For this report, 11 crystals of two elements were studied. Their maximum zone-centre phonon frequency without LO shift, minimum optical phonon frequency and mean nearest-neighbour distance, as calculated with LDA in VASP 6.6.1, are shown in the table.

```
crystal,structure,"max. phonon at Γ, no LO shift (cm⁻¹)",min. optical phonon at Γ (cm⁻¹),mean nearest-neighbour distance (Å)
Au3Sn,P-6m2,142.2,30.9,2.8815
HgTe,wurtzite,142.2,17.1,2.7941
AuSb2,Pa-3,164.1,41.8,2.7505
Na3Pb2,C2/m,166.1,42.0,3.2557
Mg3Sn,P6_3/mmc,257.8,81.7,3.0899
MgI2,R-3m,269.8,66.0,2.8817
CaPd5,P6/mmm,293.9,50.8,2.6831
MgW,Cmmm,295.7,114.9,2.6791
Ti3Al,Fm-3m,320.8,171.3,2.7290
SiGe2,I-4m2,403.2,80.0,2.4043
HfB2,P6/mmm,830.4,457.1,2.0228
```

The maximum zone-centre phonon frequency without LO shift and the mean nearest-neighbour distance tend to move in opposite directions, so a higher maximum zone-centre phonon frequency without LO shift usually comes with a smaller mean nearest-neighbour distance. Mg3Sn departs from this tendency: its maximum zone-centre phonon frequency without LO shift is higher than that of HgTe (257.8 cm⁻¹ against 142.2 cm⁻¹), yet its mean nearest-neighbour distance is larger (3.0899 Å against 2.7941 Å). Among these crystals, the mean nearest-neighbour distance is largest for Na3Pb2 (3.2557 Å) and smallest for HfB2 (2.0228 Å).